Values of ionisation energy, minimum direct gap and electron affinity are given for 9 films with (11-20) faces. All were calculated with PBE+D3(BJ) in GPAW 26.7.0. Structures: relaxed with PBE prior to the calculations reported here.

| crystal | crystal structure | film | ionisation energy (eV) | minimum direct gap (eV) | electron affinity (eV) |
|---|---|---|---|---|---|
| CaClF(11-20) | P6_3/mmc | 5.9 Å | 6.7 | 4.763 | 1.9 |
| ZnS(11-20) | wurtzite | 3.8 Å | 6.3 | 3.330 | 3.0 |
| CdTe(11-20) | wurtzite | 4.7 Å | 5.5 | 2.423 | 3.1 |
| Li4CdP2(11-20) | R-3m | 8.7 Å | 4.2 | 1.045 | 3.2 |
| Sr2AgAuBi2(11-20) | P-6m2 | 4.9 Å | 3.8 | 0.712 | 3.2 |
| Mg2SeS(11-20) | P3m1 | 6.2 Å | 6.1 | 2.821 | 3.3 |
| MgCd2Te3(11-20) | P3m1 | 9.3 Å | 5.5 | 1.740 | 3.7 |
| Ga2AsP(11-20) | R3m | 8.0 Å | 5.2 | 1.532 | 4.0 |
| HgCdSe2(11-20) | P3m1 | 6.6 Å | 5.7 | 1.359 | 4.4 |

Sr2AgAuBi2(11-20) has the smallest minimum direct gap in the table, at 0.712 eV. The largest minimum direct gap, 4.763 eV, is found for CaClF(11-20). Crystals with a larger minimum direct gap tend to have a higher ionisation energy. The tendency does not hold in every case. Compare CdTe(11-20) and HgCdSe2(11-20): the former has the larger minimum direct gap (2.423 eV against 1.359 eV), but its ionisation energy is lower (5.5 eV against 5.7 eV).